This table holds calculated density of states near the Fermi level, Fermi velocity and density for 15 crystals of space group R3m. The calculations were done in VASP 6.6.1 at the rev-vdW-DF2 level.

| crystal | DOS within 0.2 eV of the Fermi level (states/eV per atom) | mean Fermi velocity (×10⁵ m/s) | density (g/cm³) |
|---|---|---|---|
| TiVC | 0.89 | 2.6 | 5.2 |
| HgSbAs | 0.23 | 6.3 | 7.6 |
| CuPbTeS | 0.61 | 6.0 | 7.2 |
| HfGeSnC | 0.38 | 7.1 | 7.6 |
| GePbC2 | 0.38 | 5.0 | 8.1 |
| TaC | 0.35 | 3.2 | 12.4 |
| MnNiS2 | 0.80 | 2.6 | 4.4 |
| NiPtS2 | 0.59 | 4.8 | 8.1 |
| GePbSeC | 0.36 | 7.6 | 7.7 |
| AlSbAsP | 0.39 | 8.6 | 4.3 |
| VGe2Sb | 0.82 | 2.4 | 6.6 |
| ReSeS | 0.76 | 3.2 | 8.8 |
| TiGeSnC | 0.63 | 4.5 | 5.4 |
| InBSbP | 0.34 | 8.3 | 5.8 |
| ReTeS | 0.79 | 3.0 | 9.3 |

In most cases, the crystals with a higher Fermi velocity are those with a lower density of states near the Fermi level. The tendency does not hold for CuPbTeS and TaC. With 6.0 ×10⁵ m/s against 3.2 ×10⁵ m/s, CuPbTeS has the higher Fermi velocity, but with 0.61 states/eV per atom against 0.35 states/eV per atom, its density of states near the Fermi level is higher. AlSbAsP and HgSbAs form a further exception. Of the two, AlSbAsP has the higher Fermi velocity, 8.6 ×10⁵ m/s versus 6.3 ×10⁵ m/s for HgSbAs. Its density of states near the Fermi level, however, is higher: 0.39 states/eV per atom for AlSbAsP and 0.23 states/eV per atom for HgSbAs. The mean density of states near the Fermi level is 0.71 states/eV per atom for the 5 crystals that contain sulfur and 0.48 states/eV per atom for all others.